### Crystals that contain yttrium: elastic constant C44 and elastic constant C33

The elastic constant C44 and elastic constant C33 given here for 11 crystals that contain yttrium were calculated, with r2SCAN as the method and the unnamed code as the code. Unlike the other columns, the mean atomic mass is simply worked out from the formula.

| crystal | structure | mean atomic mass (u) | C44 (GPa) | C33 (GPa) |
|---|---|---|---|---|
| YSc4N5 | I4/m | 33.88 | 162 | 386.01 |
| YCuO2 | R-3m | 46.11 | 15 | 287.91 |
| LaYGa2O6 | P4/mmm | 46.33 | 113 | 357.90 |
| YGaN2 | P4/mmm | 46.66 | 118 | 311.84 |
| Y2ScInN4 | I-4m2 | 49.20 | 105 | 324.57 |
| Y2Sc2Si3 | P-6m2 | 50.28 | 30 | 78.78 |
| La4Y2O9 | R3 | 58.50 | 65 | 143.56 |
| Y2C | R-3m | 63.27 | 13 | 114.46 |
| YCd4PO4 | P4/mmm | 63.35 | 33 | 153.17 |
| YTiGa | P4/nmm | 68.83 | 48 | 128.58 |
| Lu5Y2GaN8 | P4/mmm | 77.15 | 140 | 362.57 |

As a rule, the elastic constant C33 tends to be higher where the elastic constant C44 is higher. An example that does not fit is YTiGa, whose elastic constant C44 (48 GPa) is higher than that of YCuO2 (15 GPa), although its elastic constant C33 (128.58 GPa) is lower than that of YCuO2 (287.91 GPa). These results say nothing about whether every crystal listed can actually be made. Some of them exist only on paper.